**A table of minimum direct gaps for crystals of two elements**

For 15 crystals of two elements, the minimum direct gaps were calculated with LDA in ABINIT, and the results are collected below. The geometries were taken from an earlier relaxation with PBE, a method different from the one used here. The mean atomic mass needs no calculation of the crystal, since it follows from the formula alone.

| crystal | structure | mean atomic mass (u) | minimum direct gap (eV) |
|---|---|---|---|
| BeO | wurtzite | 12.51 | 7.425 |
| SiO2 | R32 | 20.03 | 5.457 |
| BeS | wurtzite | 20.54 | 4.962 |
| Si3N4 | P6_3/m | 20.04 | 4.270 |
| BeSe | wurtzite | 43.99 | 3.880 |
| SiC | wurtzite | 20.05 | 3.863 |
| SrO2 | I4/mmm | 39.87 | 2.837 |
| SrC2 | I4/mmm | 37.21 | 2.341 |
| Al4C3 | R-3m | 20.57 | 2.001 |
| Ge3N4 | P6_3/m | 39.13 | 1.859 |
| ZnS | wurtzite | 48.72 | 1.813 |
| SnO2 | P6_222 | 50.24 | 1.765 |
| TiO2 | fluorite | 26.62 | 1.717 |
| SnC3 | P-4m2 | 38.69 | 0.581 |
| Si5Ge3 | Cmm2 | 44.79 | 0.353 |

The largest minimum direct gap belongs to BeO (7.425 eV) and the smallest to Si5Ge3 (0.353 eV). On the whole, the minimum direct gap is smaller where the mean atomic mass is higher, although the rule is not strict. BeSe and TiO2 provide a counterexample. The mean atomic mass of BeSe is higher (43.99 u against 26.62 u), but the minimum direct gap of BeSe is larger (3.880 eV against 1.717 eV). ZnS and SnC3 also go against the tendency. With 48.72 u for ZnS and 38.69 u for SnC3, ZnS has the higher mean atomic mass, and yet its minimum direct gap of 1.813 eV is larger than that of SnC3 at 0.581 eV. Going down the group in the series BeO 7.425 eV, BeS 4.962 eV, BeSe 3.880 eV, the minimum direct gap decreases steadily.